All entries are calculated values: the change in volume per atom and distance to the site's neighbours of 12 point defects in crystals that contain oxygen, computed with MACE-MPA-0 using MACE.

| crystal | crystal structure | defect | change in volume (%) | mean distance to neighbours (Å) |
|---|---|---|---|---|
| Y3TaO7 | Cmcm | Sr-doped, cell of 44 atoms | 1.61 | 2.6363 |
| CdO | rock salt | 25% Cr | −3.14 | 2.3614 |
| SiGeN2O | P2_1 | 16.7% As | 2.82 | 2.3234 |
| CaSc2SnO6 | R3 | Y-doped, cell of 40 atoms | 1.63 | 2.2743 |
| Li2TaNbO6 | Amm2 | Bi-doped, cell of 40 atoms | 2.08 | 2.2288 |
| ZrO2 | P2_1/c | Ga-doped, cell of 24 atoms | −0.07 | 2.1990 |
| SrHfO3 | Cmcm | 8.33% N | 0.25 | 2.0542 |
| Nb2Cu3O8 | P-1 | N-doped, cell of 26 atoms | −0.94 | 2.0008 |
| MgAlInO4 | R3m | Ge-doped, cell of 28 atoms | 2.15 | 1.9160 |
| Zn3CdO4 | P3m1 | 16.7% Al | 1.50 | 1.8937 |
| SiO2 | rutile | 6.25% H | 1.24 | 1.8364 |
| La2Si2O7 | P2_1/m | N-doped, cell of 44 atoms | 0.06 | 1.6711 |

Neither a rising nor a falling trend of the distance to the site's neighbours with the change in volume per atom can be identified in these data. Among these crystals, SiGeN2O with 16.7% As has the largest change in volume per atom (2.82 %) and CdO with 25% Cr the smallest change in volume per atom (−3.14 %).